### Band gap on the k-point mesh and net spin moment per atom of crystals that contain manganese

This table lists the band gap on the k-point mesh and net spin moment per atom of 8 crystals that contain manganese. The values were calculated with PBE+U in VASP 6.6.1. A gap below 0.1 eV counts as zero.

```
crystal     structure  gap on the k-point mesh (eV)  net moment per atom (μB)
KNa2MnO3         Pnma                          0.25                       0.6
TiMnCo2O6          R3                          1.27                       0.3
Ca4V3MnO13        R3m                          0.00                       0.2
CaMnB2O6          R-3                          1.81                       0.3
MnNiF4          P-4m2                          0.12                       0.0
NaVMnO4          Pnma                          2.74                       0.0
TiMnO3F2       P2_1/m                          0.00                       0.4
K2Li4Mn2O5     P2_1/c                          1.06                       0.0
```

Knowing the band gap on the k-point mesh of a crystal in this table does not help much to guess its net spin moment per atom.